Computed density of states near the Fermi level, formation energy, density and mean nearest-neighbour distance of crystals of space group P-4m2

The table below lists the density of states near the Fermi level, formation energy, density and mean nearest-neighbour distance of 13 crystals of space group P-4m2, calculated with PBEsol in Quantum ESPRESSO 7.5.

\begin{tabular}{lrrrr}
\hline
crystal & DOS within 0.2 eV of the Fermi level (states/eV per atom) & formation energy (eV/atom) & density (g/cm³) & mean nearest-neighbour distance (Å) \\
\hline
Mn2Au3Ir3 & 0.9 & 0.0907 & 17.878 & 2.716 \\
Ni3Pt3As2 & 1.0 & -0.0498 & 14.099 & 2.565 \\
NiPd2RuGe2 & 0.8 & -0.3333 & 10.161 & 2.426 \\
Ni3Cu3Sb2 & 0.5 & -0.0213 & 9.608 & 2.644 \\
Co3Ni3Cu2 & 1.3 & 0.1055 & 9.379 & 2.459 \\
HfAlTlBi2 & 0.7 & 0.1514 & 8.859 & 2.989 \\
Hf2ZnCuSi4 & 0.1 & -0.5289 & 8.289 & 2.559 \\
La2MnCoSi2 & 0.9 & -0.6133 & 6.421 & 2.545 \\
HfAlTlP2 & 0.7 & -0.2210 & 6.375 & 2.627 \\
In2AsN & 0.2 & 0.0849 & 6.250 & 2.325 \\
TiAlTlAs2 & 0.7 & -0.2031 & 5.786 & 2.654 \\
ZrTiSe4 & 0.1 & -0.9306 & 5.741 & 2.613 \\
Ge3C & 0.1 & 0.5260 & 5.672 & 2.159 \\
\hline
\end{tabular}

There is a broad tendency for the density to follow the density of states near the Fermi level, so that a higher density of states near the Fermi level mostly comes with a higher density. Not every pair follows it, however. For La2MnCoSi2 the density of states near the Fermi level is 0.9 states/eV per atom and for Ni3Cu3Sb2 it is 0.5 states/eV per atom, so La2MnCoSi2 has the higher density of states near the Fermi level, but its density of 6.421 g/cm³ is lower than the 9.608 g/cm³ found for Ni3Cu3Sb2. Taking only the 4 crystals that contain nickel, the density of states near the Fermi level averages 0.9 states/eV per atom, whereas the others average 0.5 states/eV per atom.